Using VASP 6.6.1 with PBE, the minimum direct gap, effective hole mass and density of 9 crystals that contain oxygen were calculated, and they are listed in the following table. The column for mean atomic mass follows from the formula of each crystal and does not depend on the calculations. The results say nothing about whether each crystal can be made. Some of them have been described only on paper.

| crystal | structure | minimum direct gap (eV) | mean atomic mass (u) | hole mass (mₑ) | density (g/cm³) |
|---|---|---|---|---|---|
| SrHfAl6O12 | C2 | 3.45 | 31.0 | 3.14 | 4.0 |
| MgNb2O6 | P-42_1m | 2.60 | 34.0 | 2.33 | 4.8 |
| ScTaSi2O8 | I-4 | 3.58 | 34.2 | 1.50 | 5.9 |
| CaSc2SnO6 | R-3 | 3.99 | 34.5 | 2.65 | 4.2 |
| Zn2GeO3 | C2 | 2.47 | 41.9 | 1.81 | 5.4 |
| ScInCdO4 | Imma | 1.93 | 48.0 | 2.35 | 5.7 |
| Ba2Ta2O7 | Fd-3m | 1.15 | 68.1 | 1.12 | 7.5 |
| ZrHfPb2O6 | I4/m | 2.34 | 78.0 | 0.81 | 9.1 |
| Hf2N2O | Cc | 2.42 | 80.2 | 1.10 | 10.5 |

The mean atomic mass and the minimum direct gap tend to move in opposite directions: a higher mean atomic mass usually goes with a smaller minimum direct gap. The tendency does not hold for CaSc2SnO6 and SrHfAl6O12. Although the mean atomic mass of CaSc2SnO6 is higher (34.5 u against 31.0 u), its minimum direct gap is larger (3.99 eV against 3.45 eV). Hf2N2O and ScInCdO4 form another exception: Hf2N2O has the higher mean atomic mass (80.2 u against 48.0 u), but its minimum direct gap of 2.42 eV is larger than the 1.93 eV of ScInCdO4.